Calculated volume per atom, density, formation energy and density of states near the Fermi level of crystals that contain tungsten

The table below lists the volume per atom, density, formation energy and density of states near the Fermi level of 16 crystals that contain tungsten, and every value in it was calculated with r2SCAN+rVV10 in VASP.

| crystal | structure | volume per atom (Å³) | density (g/cm³) | formation energy (eV/atom) | DOS within 0.2 eV of the Fermi level (states/eV per atom) |
|---|---|---|---|---|---|
| ReW2 | Fmmm | 15.4 | 19.971 | 0.0693 | 0.680 |
| TaW3 | Ama2 | 16.6 | 18.335 | 0.0565 | 0.606 |
| NbW3 | P2/m | 16.2 | 16.541 | -0.0392 | 0.345 |
| NbW3 | Ama2 | 16.6 | 16.151 | 0.0853 | 0.623 |
| NiW2 | fluorite | 15.7 | 15.065 | 0.8662 | 1.194 |
| Nb2W2CN | P4mm | 12.8 | 12.556 | -0.5947 | 0.295 |
| TiWGe | R3m | 15.8 | 10.629 | 0.1810 | 0.847 |
| Ta2WMoP4 | Pmm2 | 15.0 | 10.578 | -0.7733 | 0.425 |
| NbW2Si6 | C222 | 13.7 | 8.503 | -0.3625 | 0.228 |
| ReWSeS3 | P3m1 | 18.4 | 8.184 | -0.6097 | 0.470 |
| HfWSe4 | P3m1 | 23.1 | 8.116 | -0.8655 | 0.267 |
| TaWS4 | P-6m2 | 18.8 | 7.254 | -1.0964 | 0.373 |
| ZrWSe4 | P3m1 | 23.3 | 7.023 | -0.8637 | 0.303 |
| ZrWSe2S2 | P3m1 | 21.9 | 6.284 | -1.0449 | 0.289 |
| NbWS4 | P-6m2 | 18.9 | 5.943 | -1.0797 | 0.419 |
| WSnS4 | P2/m | 21.2 | 5.625 | -0.5463 | 0.275 |

- If we sort the table by volume per atom, ZrWSe4 comes out on top with 23.3 Å³, and Nb2W2CN sits at the bottom with 12.8 Å³.
- In most cases, the crystal with the higher density of a pair is also the one whose volume per atom is smaller, so one property tends to fall as the other rises.
- The comparison of TaW3 with NbW2Si6 goes against the trend. Although TaW3 has the higher density of the two, 18.335 g/cm³ rather than 8.503 g/cm³, its volume per atom is larger: 16.6 Å³ against 13.7 Å³.
- Why is TaW3 denser than NbW2Si6 even though each of its atoms occupies more space? Density is the mean atomic mass divided by the volume per atom, and the mean atomic mass of TaW3 is 183 u, against 70 u for NbW2Si6. The heavier atoms account for the higher density.
- We see the same kind of exception when we compare NbW3 (P2/m) with Ta2WMoP4. The density of NbW3 (P2/m) is higher, 16.541 g/cm³ rather than 10.578 g/cm³, but its volume per atom is larger, with 16.2 Å³ for NbW3 (P2/m) and 15.0 Å³ for Ta2WMoP4.
- The larger volume per atom of NbW3 (P2/m) would, on its own, make it less dense than Ta2WMoP4. Its atoms, however, are heavier on average, 161 u compared with 96 u, and since density is mean atomic mass over volume per atom, this is why NbW3 (P2/m) ends up the denser crystal.
- Averaged over the 4 crystals that contain selenium, the volume per atom is 21.7 Å³. For all the other crystals, the average is 16.4 Å³.